Computed mean nearest-neighbour distance, Debye temperature and bulk modulus in crystals of space group P4/nmm

Here are the mean nearest-neighbour distance, Debye temperature and bulk modulus I got for 15 crystals of space group P4/nmm. All values were calculated in UPET with PET-OMAD-S.

| crystal | mean nearest-neighbour distance (Å) | elastic Debye temperature (K) | bulk modulus (GPa) |
|---|---|---|---|
| CsMgBi | 3.2760 | 137.90 | 16 |
| KCdBi | 3.2092 | 142.25 | 20 |
| KLiS | 2.7263 | 354.90 | 29 |
| SrBrF | 2.7244 | 258.43 | 43 |
| MgSc2AlAg4 | 2.8264 | 271.19 | 86 |
| HfSnSe | 2.7772 | 272.43 | 105 |
| HfGeSe | 2.7141 | 327.80 | 113 |
| HfSiSe | 2.6616 | 366.42 | 115 |
| TiCu | 2.5648 | 421.86 | 133 |
| HfAu | 2.8270 | 247.84 | 144 |
| AgMo | 2.6635 | 281.74 | 164 |
| ScInN2 | 2.2238 | 599.26 | 183 |
| ZrVN | 2.0834 | 600.27 | 208 |
| TaNbC2 | 2.2023 | 540.22 | 290 |
| RuWN | 2.2779 | 448.02 | 326 |

In terms of Debye temperature, ZrVN was at the top with 600.27 K and CsMgBi at the bottom with 137.90 K. Crystals with a higher Debye temperature mostly had a smaller mean nearest-neighbour distance. One exception was KLiS: its Debye temperature was higher than that of AgMo (354.90 K against 281.74 K), yet its mean nearest-neighbour distance was larger (2.7263 Å against 2.6635 Å). HfSnSe and SrBrF broke the trend as well: HfSnSe had the higher Debye temperature (272.43 K against 258.43 K), yet its mean nearest-neighbour distance was larger than that of SrBrF (2.7772 Å against 2.7244 Å). With only one element replaced by the next one down its group, the Debye temperature went down each time (HfSiSe 366.42 K, HfGeSe 327.80 K, HfSnSe 272.43 K).